**Maximum zone-centre phonon frequency without LO shift and elastic constant C33 of crystals that contain titanium**

The table lists the maximum zone-centre phonon frequency without LO shift and elastic constant C33 of 17 crystals that contain titanium, calculated with MACE-MPA-0 in MACE.

```
crystal,"max. phonon at Γ, no LO shift (cm⁻¹)",C33 (GPa)
TiBe2GeO6 (R3),710.5,46.4
TiNbSe4 (P-4m2),181.1,74.9
TiCu9Pt2 (P4/mmm),232.3,155.5
TiCrC (R3m),518.7,159.7
Ti2CuRu (P4/mmm),271.5,160.2
Sc2TiBiO6 (R3),563.0,181.4
TiTa2SiC2 (P-3m1),579.2,257.7
Ti3Nb3C4 (P-3m1),631.2,288.8
Ti2SnCN2 (P3m1),527.2,296.4
TiRuO4 (P-42_1m),678.3,299.4
Ti8Al2C3N3 (P-3m1),662.3,308.6
LaTiAl2O6 (P4/mmm),889.5,323.6
Ti2NbN3 (P-3m1),551.2,364.6
TiWSi4 (P4/nmm),400.7,421.8
HfTiN2 (P3m1),534.3,427.4
TiTaMoC3 (P3m1),623.3,555.4
Ti2Mo2CN3 (P3m1),551.6,670.6
```

No clear relation between the elastic constant C33 and the maximum zone-centre phonon frequency without LO shift can be seen in this table. The maximum zone-centre phonon frequency without LO shift is highest for LaTiAl2O6 (889.5 cm⁻¹) and lowest for TiNbSe4 (181.1 cm⁻¹). Of the crystals in the table, 4 contain oxygen. Their mean maximum zone-centre phonon frequency without LO shift is 710.3 cm⁻¹, while that of the others is 481.9 cm⁻¹.